### Calculated values of change in volume per atom and distance to the site's neighbours for point defects in crystals that contain bismuth

Calculations with PBE in VASP supply the change in volume per atom and distance to the site's neighbours of 8 point defects in crystals that contain bismuth, and the table collects the results.

| crystal | crystal structure | defect | change in volume (%) | mean distance to neighbours (Å) |
|---|---|---|---|---|
| ScFeBi2O6 | R3 | Zn-doped, cell of 30 atoms | −4.42 | 2.28 |
| InBi | P4/nmm | 6.25% Sn, +0.5% biaxial strain in the (001) plane | −0.70 | 3.20 |
| La4Bi3 | I-43d | 8.33% Mg | 0.13 | 3.48 |
| Bi2SeO2 | I4/mmm | As-doped, cell of 25 atoms | 0.67 | 3.58 |
| Bi | R-3m | 6.25% Pb | −0.76 | 3.14 |
| Ca4Ag2PbBi | R-3m | Zn-doped, cell of 32 atoms | 0.02 | 3.54 |
| GaBi | zinc blende | 25% Se | −3.41 | 2.69 |
| PdBi | NiAs type | 6.25% Sb | −0.70 | 2.78 |

As-doped Bi2SeO2 stands out with a change in volume per atom of 0.67 %, the largest in the table, while the change in volume per atom of Zn-doped ScFeBi2O6, at −4.42 %, is the smallest. If we order the crystals by distance to the site's neighbours, we see that those with a larger distance to the site's neighbours mostly also have a larger change in volume per atom, though not in every case. Bi with 6.25% Pb and PdBi with 6.25% Sb run against this tendency. Bi with 6.25% Pb has the larger distance to the site's neighbours (3.14 Å against 2.78 Å), while its change in volume per atom of −0.76 % is smaller than the −0.70 % of PdBi with 6.25% Sb.